The following table gives calculated values for 8 crystals of space group P3m1. The maximum zone-centre phonon frequency without LO shift and volume per atom were computed with PET-OMat-S, and all runs were performed with UPET.

```
crystal     max. phonon at Γ, no LO shift (cm⁻¹)  volume per atom (Å³)
Zn3CdSe4                                     224                25.136
Ga5SbAs6                                     252                25.503
VGe2Pb                                       270                23.651
AlSb2As3                                     375                32.162
Cu6SeS5                                      426                17.563
MgCdSn2O4                                    543                18.410
Zr5TaC4                                      587                15.510
Al4Ga2As5N                                   693                21.275
```

On the whole, maximum zone-centre phonon frequency without LO shift and volume per atom move in opposite directions across the table, although individual crystals depart from this. One departure from the trend concerns AlSb2As3 and Zn3CdSe4. With a maximum zone-centre phonon frequency without LO shift of 375 cm⁻¹, AlSb2As3 lies above Zn3CdSe4 at 224 cm⁻¹, but its volume per atom, 32.162 Å³, is larger than that of Zn3CdSe4, 25.136 Å³.